## Mean nearest-neighbour distance and density of crystals of two elements from calculation

Using LAMMPS, we computed the mean nearest-neighbour distance and density of 17 crystals of two elements at the EAM level. The results are listed in the table. The mean atomic mass is included for reference and is fixed by the formula, independent of the calculations.

| crystal | structure | mean nearest-neighbour distance (Å) | density (g/cm³) | mean atomic mass (u) |
|---|---|---|---|---|
| FePt3 | R-3m | 2.6318 | 19.113 | 160.27 |
| PdPt2 | P6_3/mmc | 2.6090 | 17.873 | 165.53 |
| W4Mo3 | Fmm2 | 2.7365 | 15.354 | 146.17 |
| Ta3Ag | Cu3Au type | 2.9413 | 15.012 | 162.68 |
| Ag3Au | P6_3/mmc | 2.8548 | 12.755 | 130.15 |
| AgPd | R-3m | 2.8011 | 11.339 | 107.15 |
| AgPb3 | Fm-3m | 3.2725 | 11.225 | 182.37 |
| Cu3Pb | Pmmn | 2.6013 | 10.569 | 99.46 |
| NiPd | Imma | 2.6347 | 10.409 | 82.56 |
| Co5Pd3 | P-6m2 | 2.5417 | 10.030 | 76.74 |
| FeNi2 | Pmmm | 2.4396 | 9.174 | 57.74 |
| CoCu7 | Pmmm | 2.5335 | 8.910 | 62.97 |
| Co5Cu3 | R-3m | 2.5203 | 8.870 | 60.66 |
| CoCu | Pmmn | 2.5020 | 8.869 | 61.24 |
| Fe5Co2 | Fmmm | 2.4580 | 8.175 | 56.73 |
| Fe4Co | I4/mmm | 2.4676 | 8.092 | 56.46 |
| Al3Ag | Pmmm | 2.8516 | 4.701 | 47.20 |

A higher density is, for most of the crystals, accompanied by a higher mean atomic mass. Comparing W4Mo3 and AgPb3 shows a deviation from this behaviour, since W4Mo3 combines a higher density (15.354 g/cm³ against 11.225 g/cm³) with a mean atomic mass that is lower (146.17 u against 182.37 u). AgPb3 has the heavier atoms, yet it is less dense than W4Mo3. The reason is the volume per atom, 26.979 Å³ for AgPb3 and 15.809 Å³ for W4Mo3, which rises by more than the mass does, and density is simply the mean atomic mass divided by this volume. Although the density is almost identical for AgPd (11.339 g/cm³) and AgPb3 (11.225 g/cm³), the mean atomic mass differs markedly, at 107.15 u and 182.37 u, respectively. Values of the density span the interval between 4.701 g/cm³, found for Al3Ag, and 19.113 g/cm³, found for FePt3. A mean density of 8.824 g/cm³ is found for the 6 crystals that contain cobalt, and one of 12.502 g/cm³ for all others.